## Computed density and volume per atom for crystals of space group C222_1

The table lists the calculated density and volume per atom of 10 crystals of space group C222_1, obtained with PET-OMAD-S in UPET 0.3.1. Mean atomic masses are taken from the formulas, not from the calculations.

```
crystal     mean atomic mass (u)  density (g/cm³)  volume per atom (Å³)
AlGaInSb2P                  81.0             4.91                 27.41
SnPbF4                      67.0             6.34                 17.54
SnO2                        50.2             3.74                 22.31
NaLiAl2Se4                  50.0             3.31                 25.11
BaCaSi4                     48.3             3.50                 22.90
Al2GaP3                     36.1             2.95                 20.35
SiGeO4                      27.5             3.12                 14.60
Al2BP3                      26.3             2.56                 17.04
SiO2                        20.0             2.16                 15.38
CO2                         14.7             3.08                  7.90
```

Among these crystals, AlGaInSb2P has the largest volume per atom, at 27.41 Å³, and CO2 the smallest volume per atom, at 7.90 Å³. Crystals with a larger volume per atom tend to have a higher mean atomic mass.

BaCaSi4 runs against this tendency: its volume per atom is larger than that of SnPbF4 (22.90 Å³ vs. 17.54 Å³), but its mean atomic mass is lower (48.3 u vs. 67.0 u). The 4 crystals that contain oxygen have a mean volume per atom of 15.05 Å³, the others one of 21.73 Å³.